Using PET-OMAD-S in UPET, mean nearest-neighbour distance and density were calculated for 12 crystals of two elements, and the table gives the results. The mean atomic mass needs no calculation of the crystal, since the formula fixes it.

```
crystal           mean nearest-neighbour distance (Å)  mean atomic mass (u)  density (g/cm³)
PtPb4 (P4/nbm)                                   2.90                 204.8             12.7
NaAu5 (P6/mmm)                                   2.83                 168.0             14.0
HfCd (P4/nmm)                                    3.04                 145.4             11.7
In4Au (Ccce)                                     2.83                 131.2              9.0
In3Co (P4_2/mnm)                                 2.58                 100.8              8.3
ZrNb2 (P-6m2)                                    2.75                  92.3              8.1
WO2 (Pa-3)                                       2.03                  71.9             11.8
AlRh (P3m1)                                      2.49                  64.9              7.6
TiNi (CsCl type)                                 2.57                  53.3              6.8
CuCl (wurtzite)                                  2.27                  49.5              4.5
GeS2 (I-42d)                                     2.23                  45.6              3.2
SiC (Cc)                                         1.75                  20.0              3.1
```

In most cases, the mean atomic mass is higher where the mean nearest-neighbour distance is larger. TiNi runs against this: its mean nearest-neighbour distance is larger than that of WO2 (2.57 Å against 2.03 Å), yet its mean atomic mass, 53.3 u, is lower than the 71.9 u of WO2. With 3.04 Å, HfCd has the largest mean nearest-neighbour distance in the table, while SiC has the smallest, 1.75 Å.